Point defects in crystals that contain cadmium: maximum shift of a host atom, defect formation energy and maximum gap near the Fermi level

The table lists 8 point defects in crystals that contain cadmium with their maximum shift of a host atom, defect formation energy and maximum gap near the Fermi level. All values were calculated with PBE in the unnamed plane-wave code.

```
crystal      crystal structure                                                                   defect  max. shift of a host atom (Å)  defect formation energy (eV)  max. gap near the Fermi level (eV)
CdPb5Te6                  C2/m                               Pb vacancy (site 1 of 3), cell of 23 atoms                          0.238                          1.93                                0.60
ZnCd3Te2Se2               P3m1              Cd-on-Se antisite (next to 1 Cd and 3 Zn), cell of 32 atoms                          0.337                          2.80                                0.24
Cd3Te2Se                  P3m1                                      Cd-on-Se antisite, cell of 24 atoms                          0.388                          2.81                                0.45
CdS                      I-4m2  O interstitial, +2% biaxial strain in the (001) plane, cell of 33 atoms                          0.442                          0.13                                0.71
Cd3Hg2Se2S3                R3m                              Se vacancy (next to 4 Cd), cell of 39 atoms                          0.726                          2.64                                0.24
Cd2TeSe                  P-4m2                                             Te vacancy, cell of 31 atoms                          0.847                          2.21                                0.89
CdTe               zinc blende                                        Te interstitial, cell of 33 atoms                          1.448                          2.61                                0.39
Ga3InCd2O8                R-3m                                        In interstitial, cell of 29 atoms                          1.846                          4.98                                0.28
```

The defect formation energy and the maximum gap near the Fermi level tend to move in opposite directions. Where the defect formation energy is higher, the maximum gap near the Fermi level is mostly smaller. The Cd-on-Se antisite in Cd3Te2Se and the Se vacancy in Cd3Hg2Se2S3 form an exception. The defect formation energy of the Cd-on-Se antisite in Cd3Te2Se is 2.81 eV, against 2.64 eV for the Se vacancy in Cd3Hg2Se2S3. The maximum gap near the Fermi level of the Cd-on-Se antisite in Cd3Te2Se is 0.45 eV, which is larger than the 0.24 eV of the Se vacancy in Cd3Hg2Se2S3.